We calculated the density, volume per atom and net spin moment per atom of 9 crystals of space group C2/m with PBE in Quantum ESPRESSO 7.5, and the results are listed below. We did not calculate the mean atomic mass. It is simply worked out from the chemical formula. Keep in mind that PBE typically overestimates volumes a little, so the densities come out slightly low.

| crystal | density (g/cm³) | volume per atom (Å³) | mean atomic mass (u) | net moment per atom (μB) |
|---|---|---|---|---|
| RbLaMn4As4 | 5.77 | 21.401 | 74.4 | 0.0 |
| Ti3VO8 | 4.25 | 10.504 | 26.9 | 0.1 |
| La4NiPdO8 | 6.68 | 15.065 | 60.6 | 0.1 |
| La4CoPdO8 | 6.66 | 15.118 | 60.6 | 0.2 |
| HfIrMo2O8 | 8.14 | 11.736 | 57.6 | 0.2 |
| Mg2MnB6 | 3.47 | 8.961 | 18.7 | 0.3 |
| Ti2FeS4 | 4.07 | 16.303 | 40.0 | 0.3 |
| Co3NiCu2 | 8.94 | 11.226 | 60.4 | 0.9 |
| Fe6Co | 8.07 | 11.583 | 56.3 | 2.4 |

Looking down the volume per atom column, the largest value belongs to RbLaMn4As4 (21.401 Å³) and the smallest to Mg2MnB6 (8.961 Å³). A higher mean atomic mass mostly goes with a larger volume per atom here, although the trend is not strict. Co3NiCu2 goes against this: its mean atomic mass is higher than that of Ti2FeS4 (60.4 u against 40.0 u), yet its volume per atom is smaller (11.226 Å³ against 16.303 Å³).